This data set lists the lattice parameter c, density, basal-plane phonon-limited resistivity at 300 K and electron–phonon coupling constant of 12 crystals of space group P-6m2, all calculated with PBEsol in ABINIT 10.8.3.

| crystal | c (Å) | density (g/cm³) | basal-plane phonon-limited resistivity at 300 K (μΩ cm) | electron–phonon coupling λ |
|---|---|---|---|---|
| SrAlSi | 4.643 | 3.3 | 38 | 0.77 |
| HfTiN2 | 5.223 | 10.2 | 27 | 0.34 |
| ZrHfN2 | 5.413 | 10.7 | 28 | 0.35 |
| HfNbN2 | 5.500 | 11.4 | 34 | 0.45 |
| HfTaN2 | 5.514 | 14.8 | 32 | 0.43 |
| ZrNbN2 | 5.519 | 8.0 | 33 | 0.44 |
| TiNbN2 | 5.521 | 6.9 | 28 | 0.42 |
| ZrMoN2 | 5.580 | 8.3 | 68 | 0.81 |
| WMoC2 | 5.636 | 12.3 | 9 | 0.16 |
| W2SiC | 6.500 | 13.6 | 24 | 0.30 |
| Mo2AsP | 6.524 | 8.3 | 15 | 0.28 |
| Mo2GeC | 6.611 | 9.0 | 28 | 0.34 |

- Looking at the electron–phonon coupling constant and the basal-plane phonon-limited resistivity at 300 K side by side, the two tend to increase together: a larger electron–phonon coupling constant mostly comes with a higher basal-plane phonon-limited resistivity at 300 K.
- The electron–phonon coupling constant is largest for ZrMoN2, with 0.81, and smallest for WMoC2, with 0.16.
- In the series TiNbN2 0.42, ZrNbN2 0.44, HfNbN2 0.45, where only one element changes as it moves down its group, the electron–phonon coupling constant rises at every step.